The numbers in this table are calculated, not measured: basal-plane Drude plasma energy and volume per atom for 10 crystals of two elements, from vdW-DF-cx runs in SIESTA.

```
crystal  structure  basal-plane Drude plasma energy (eV)  volume per atom (Å³)
BiI2        I4/mmm                                  4.37                 33.14
CuIr        P4/mmm                                  8.12                 13.08
PdTe2    CdI2 type                                  5.85                 24.84
LaI2        I4/mmm                                  3.01                 34.43
SbI2        I4/mmm                                  4.43                 31.99
TiAl        P4/mmm                                  5.07                 16.07
NbIr        P4/mmm                                  7.98                 15.67
TaS2           R3m                                  3.69                 18.74
PtTe2    CdI2 type                                  4.85                 25.19
NbS2           R3m                                  3.62                 18.79
```

Roughly speaking, basal-plane Drude plasma energy runs against volume per atom: a larger volume per atom mostly goes with a lower basal-plane Drude plasma energy. Not every pair follows it. For SbI2 the volume per atom is 31.99 Å³ and for NbS2 it is 18.79 Å³, but the basal-plane Drude plasma energy of SbI2 (4.43 eV) is higher than that of NbS2 (3.62 eV).

The 3 crystals that contain iodine have a mean basal-plane Drude plasma energy of 3.94 eV. For the others the mean is 5.60 eV. The basal-plane Drude plasma energy runs from 3.01 eV for LaI2 up to 8.12 eV for CuIr.